For 15 crystals of space group Pmmm, the Fermi velocity, density of states near the Fermi level and density were calculated with LDA, using SIESTA, and are summarised in the table. The mean atomic mass is not a result of the calculations but follows from the formula.

```
crystal   mean atomic mass (u)  mean Fermi velocity (×10⁵ m/s)  DOS within 0.2 eV of the Fermi level (states/eV per atom)  density (g/cm³)
ScVGa2                      59                            3.06                                                        0.7            6.485
ScNbGa2                     69                            4.30                                                        0.6            7.026
CoNiPd2                     83                            2.86                                                        1.2           11.216
Cu3Pt                       96                            7.04                                                        0.3           13.400
AlNiAgPt                    97                            3.99                                                        0.3           11.964
AlCuAgPt                    98                            7.28                                                        0.4           11.786
TaCoNiRu                   100                            2.75                                                        1.0           13.452
FeCoPtRh                   103                            3.02                                                        1.2           13.885
Fe2PdPt                    103                            4.43                                                        0.6           13.294
AlAgPtRh                   108                            3.55                                                        0.8           12.516
TaCoAgRu                   112                            2.62                                                        0.8           13.522
NiPdPtRu                   115                            3.12                                                        1.5           14.626
Ag3Pt                      130                            7.95                                                        0.3           13.725
TaCoIrRu                   133                            3.98                                                        0.9           16.644
TaRu2W                     142                            4.39                                                        1.0           15.921
```

Crystals with a higher density tend to have a higher mean atomic mass as well, though not without exceptions. One departure from this is found for TaCoNiRu compared with AlAgPtRh. The density is higher for TaCoNiRu (13.452 g/cm³ against 12.516 g/cm³), but the mean atomic mass is lower (100 u against 108 u). The lower density of AlAgPtRh compared with TaCoNiRu is explained by its larger volume per atom, 14.36 Å³ against 12.33 Å³. The higher mean atomic mass of AlAgPtRh is outweighed by this, as density is mean atomic mass over volume per atom. A further exception is found for Cu3Pt and AlCuAgPt: Cu3Pt has the higher density (13.400 g/cm³ against 11.786 g/cm³), yet its mean atomic mass is lower (96 u against 98 u). Despite the heavier atoms of AlCuAgPt, its density is lower than that of Cu3Pt. The volume per atom is larger (13.86 Å³ against 11.95 Å³), and since density is mass over volume per atom, this accounts for the difference. The 5 crystals that contain ruthenium have a mean density of 14.833 g/cm³, the others one of 11.530 g/cm³. At the ends of the range of the density stand TaCoIrRu (16.644 g/cm³) and ScVGa2 (6.485 g/cm³).